## Calculated maximum atomic spin moments, crystals of three elements

For 12 crystals of three elements, the maximum atomic spin moments were calculated with PBEsol in VASP 6.6.1 and collected in the table below. The structures used here had first been relaxed with PBE. The column of mean atomic mass was derived from the chemical formula alone and was not calculated.

```
crystal    structure  max. spin moment of an atom (μB)  mean atomic mass (u)
TiTaO4         I-4m2                              0.64                  48.8
Mn2FeNi9      P4/mmm                              3.30                  57.8
Zr3VN4         Pm-3m                              1.82                  47.6
GaFe2Sb         P2_1                              1.73                  75.8
Li8CoO6       P6_3cm                              2.99                  14.0
MnFePd          I4mm                              2.58                  72.4
TaVSe8          P422                              0.34                  86.4
MnFe2Pt3        P2/m                              3.61                 125.3
Cr2FeS4       spinel                              3.02                  41.2
Fe2Co3Ni3       R-3m                              2.69                  58.1
Sc2MnSe4      spinel                              4.22                  65.8
Mn3SnN         P-4m2                              2.21                  59.5
```

Across these crystals, the mean atomic mass and the maximum atomic spin moment varied without any clear relation to each other.